For 11 crystals that contain boron we calculated the minimum direct gaps with HSE06 in VASP 6.6.1, and the results are in the table below. All geometries were relaxed with r2SCAN+rVV10 beforehand. The mean atomic mass is not a calculated result. It follows directly from the formula.

```json
[
  {"crystal": "InBN2", "structure": "Pmm2", "minimum direct gap (eV)": 1.36, "mean atomic mass (u)": 38.4},
  {"crystal": "GaBPN", "structure": "Pmm2", "minimum direct gap (eV)": 0.76, "mean atomic mass (u)": 31.4},
  {"crystal": "B3AsN2", "structure": "R32", "minimum direct gap (eV)": 2.50, "mean atomic mass (u)": 22.6},
  {"crystal": "GaB2N3", "structure": "Cmcm", "minimum direct gap (eV)": 4.00, "mean atomic mass (u)": 22.2},
  {"crystal": "ScBN2", "structure": "Pmm2", "minimum direct gap (eV)": 1.89, "mean atomic mass (u)": 20.9},
  {"crystal": "B2PN", "structure": "Amm2", "minimum direct gap (eV)": 1.90, "mean atomic mass (u)": 16.7},
  {"crystal": "B3PN2", "structure": "R32", "minimum direct gap (eV)": 3.11, "mean atomic mass (u)": 15.2},
  {"crystal": "AlB2N3", "structure": "C2/m", "minimum direct gap (eV)": 4.44, "mean atomic mass (u)": 15.1},
  {"crystal": "B4PN3", "structure": "Amm2", "minimum direct gap (eV)": 2.00, "mean atomic mass (u)": 14.5},
  {"crystal": "BN", "structure": "Fmm2", "minimum direct gap (eV)": 5.94, "mean atomic mass (u)": 12.4},
  {"crystal": "BN", "structure": "P6_3/mmc", "minimum direct gap (eV)": 6.03, "mean atomic mass (u)": 12.4}
]
```

In terms of minimum direct gap, GaBPN sits at the low end with 0.76 eV and BN (P6_3/mmc) at the high end with 6.03 eV. There is a rough trend that the minimum direct gap is smaller where the mean atomic mass is higher. GaB2N3 and B4PN3 go the other way. Although the mean atomic mass of GaB2N3 (22.2 u) is higher than that of B4PN3 (14.5 u), the minimum direct gap of GaB2N3 (4.00 eV) is larger than that of B4PN3 (2.00 eV). The 4 crystals that contain phosphorus have a mean minimum direct gap of 1.94 eV, the others one of 3.74 eV.